## Point defects in crystals that contain tantalum: gap between filled and empty levels and maximum atomic spin moment

We calculated the gap between filled and empty levels and maximum atomic spin moment for 15 point defects in crystals that contain tantalum with r2SCAN in VASP 6.6.1, and the results are listed below. A different method, PBE, was used earlier to relax the crystal structures.

| crystal | crystal structure | defect | gap between filled and empty levels (eV) | max. spin moment of an atom (μB) |
|---|---|---|---|---|
| Ta2O5 | Cmmm | 20% P | 0.1 | 0.373 |
| Ba2ScTaO6 | Amm2 | 8.33% P | 0.0 | 0.358 |
| Li5TaO5 | C2/m | 20% F | 0.0 | 0.408 |
| LiTaO3 | R3c | Li-on-Ta antisite, cell of 40 atoms | 0.0 | 0.784 |
| KTaO3 | P4/mmm | Ta vacancy, −1% biaxial strain in the (001) plane, cell of 29 atoms | 0.0 | 0.696 |
| LuYTa2O8 | P2 | Li interstitial, cell of 25 atoms | 0.0 | 0.476 |
| YTaO4 | P2/c | Ta interstitial, cell of 25 atoms | 0.5 | 0.351 |
| TaSbO5 | C2/m | Ta vacancy, cell of 27 atoms | 0.0 | 0.897 |
| TaNbO5 | Pm | H interstitial, cell of 29 atoms | 2.0 | 0.377 |
| NaLiTa2O4 | P-3m1 | Na-on-Ta antisite, −0.8% biaxial strain in the (0001) plane, cell of 32 atoms | 0.0 | 0.391 |
| LuTaO4 | P2/c | Ir-doped, cell of 24 atoms | 0.3 | 1.140 |
| Li2TaNbO6 | R3 | Nb vacancy, cell of 39 atoms | 0.0 | 0.875 |
| NaLiTa2O6 | R3 | Li vacancy, cell of 39 atoms | 0.0 | 0.079 |
| LuScTa2O8 | P2 | Mo-doped, cell of 24 atoms | 0.7 | 0.827 |
| LaTaO4 | Cmc2_1 | 12.5% N | 1.1 | 0.544 |

In this table, the maximum atomic spin moment and the gap between filled and empty levels are not related in any clear way. The largest maximum atomic spin moment belongs to Ir-doped LuTaO4 (1.140 μB), and the smallest to the Li vacancy in NaLiTa2O6 (0.079 μB).